For 9 crystals of space group Amm2 that contain tin, the following table gives the formation energy, band gap and mean nearest-neighbour distance. These values come from calculations with r2SCAN, carried out in the unnamed code. While the other values are calculated, the mean atomic mass simply follows from the chemical formula of each crystal.

```
crystal      formation energy (eV/atom)  band gap (eV)  mean nearest-neighbour distance (Å)  mean atomic mass (u)
Si5Sn                            0.1026            0.0                               2.3854                 43.19
Cu2AuSn                          0.0390            0.0                               2.6719                110.69
SiGe3SnPb2C                      0.4663            0.0                               2.3606                 98.89
In4SiSnO10                      -1.9293            1.9                               1.9664                 47.88
SnPN3                           -0.0917            1.9                               1.7207                 38.34
Ga4SiSnO10                      -2.0992            3.0                               1.8635                 36.60
MgSiSnO5                        -2.3590            3.1                               1.8623                 31.39
CaHf2SnO6                       -3.0935            3.7                               2.0567                 61.18
Al4SiSnO10                      -2.8687            4.5                               1.8224                 25.92
```

The mean nearest-neighbour distance ranges from 1.7207 Å for SnPN3 up to 2.6719 Å for Cu2AuSn, so these two crystals mark the smallest and the largest mean nearest-neighbour distance in the table. On the whole, the mean atomic mass and the mean nearest-neighbour distance rise together: where the mean atomic mass is higher, the mean nearest-neighbour distance is mostly larger too, with some exceptions. A counterexample is provided by SnPN3, whose mean atomic mass of 38.34 u is higher than the 31.39 u of MgSiSnO5, while its mean nearest-neighbour distance (1.7207 Å) is nevertheless smaller than the 1.8623 Å of MgSiSnO5. A clear group trend appears in Al4SiSnO10 1.8224 Å, Ga4SiSnO10 1.8635 Å, In4SiSnO10 1.9664 Å: as one element is exchanged for its heavier neighbour in the same group, the mean nearest-neighbour distance grows at every step.